**Calculated maximum zone-centre phonon frequency without LO shift and Poisson's ratio for crystals of four elements**

The table below lists the maximum zone-centre phonon frequency without LO shift and Poisson's ratio of 14 crystals of four elements, all calculated with PBE in GPAW.

| crystal | structure | max. phonon at Γ, no LO shift (cm⁻¹) | Poisson's ratio |
|---|---|---|---|
| NaSrIn3P4 | P-43m | 349 | 0.365 |
| Al2GaSbAs2 | Cm | 342 | 0.249 |
| CdHgSeS | Pmm2 | 233 | 0.357 |
| BaCaHf2O6 | Pmm2 | 754 | 0.279 |
| SnPb2SeS2 | P3m1 | 220 | 0.326 |
| AlInSbP | P3m1 | 392 | 0.276 |
| Cd3TeSeS | P3m1 | 251 | 0.350 |
| Zn2HgTe2Se | I-4m2 | 181 | 0.309 |
| TiGe2SnO6 | R3m | 751 | 0.347 |
| TaNbAl2Fe4 | R-3m | 338 | 0.243 |
| AlAgSeS | I2_12_12_1 | 406 | 0.353 |
| Al2InSbAs2 | I-4m2 | 344 | 0.261 |
| ZnBeHgTe3 | P3m1 | 452 | 0.295 |
| ScTaPd2Sn2 | R3m | 219 | 0.305 |

The highest Poisson's ratio belongs to NaSrIn3P4 (0.365), the lowest to TaNbAl2Fe4 (0.243). Poisson's ratio and maximum zone-centre phonon frequency without LO shift show no clear connection in this set of crystals.